Here we give the density, elastic constant C44, transverse speed of sound and elastic constant C12 of 7 crystals of space group R-3m that contain carbon. The values come from MACE-MPA-0 calculations in MACE.

| crystal | density (g/cm³) | C44 (GPa) | transverse speed of sound (km/s) | C12 (GPa) |
|---|---|---|---|---|
| TiV2C2 | 5.414 | 100.7 | 4.868 | 133.02 |
| Zr2CO | 6.873 | 98.5 | 3.839 | 163.42 |
| Hf2Nb2MoC5 | 9.934 | 205.6 | 4.204 | 173.43 |
| Hf3NbC4 | 11.463 | 207.6 | 4.156 | 155.60 |
| TaCrC2 | 10.981 | 161.6 | 3.747 | 162.89 |
| Hf2CO | 13.105 | 93.0 | 2.899 | 145.08 |
| Zr2Ti2CN3 | 6.236 | 165.3 | 4.940 | 144.51 |

As a rule, the transverse speed of sound is lower where the density is higher. The rule does not always hold. Among the departures from this tendency is Hf2Nb2MoC5. Its density of 9.934 g/cm³ exceeds the 6.873 g/cm³ of Zr2CO, whereas its transverse speed of sound (4.204 km/s) is higher than the 3.839 km/s found for Zr2CO. The density ranges from 5.414 g/cm³ for TiV2C2 to 13.105 g/cm³ for Hf2CO.